**Crystals that contain aluminium: mean nearest-neighbour distance and band gap**

Using vdW-DF2 in SIESTA, we calculated the mean nearest-neighbour distance and band gap of 10 crystals that contain aluminium, and the results are listed below.

```
crystal            mean nearest-neighbour distance (Å)  band gap (eV)
Al2O3 (C2/m)                                      1.83           4.35
GaAlN2 (P3m1)                                     1.96           2.37
ScAlO3 (R3m)                                      1.96           3.84
ScAlN2 (P3m1)                                     1.99           3.08
AlInO3 (R3m)                                      1.99           1.68
AlN (rock salt)                                   2.08           4.19
Sc3Al2N5 (I4/mmm)                                 2.16           0.52
Sc2AlN3 (Immm)                                    2.18           0.70
ScAlN2 (P4/mmm)                                   2.21           0.93
AlP (wurtzite)                                    2.43           2.27
```

On the whole, mean nearest-neighbour distance and band gap pull in opposite directions here: where the mean nearest-neighbour distance is larger, the band gap is usually smaller. Exceptions exist. For AlN, the mean nearest-neighbour distance is 2.08 Å and the band gap 4.19 eV, for GaAlN2 they are 1.96 Å and 2.37 eV, so the mean nearest-neighbour distance of AlN is larger while its band gap is larger. Of the crystals listed, 3 contain oxygen. Their mean band gap is 3.29 eV, while the others have a mean of 2.01 eV.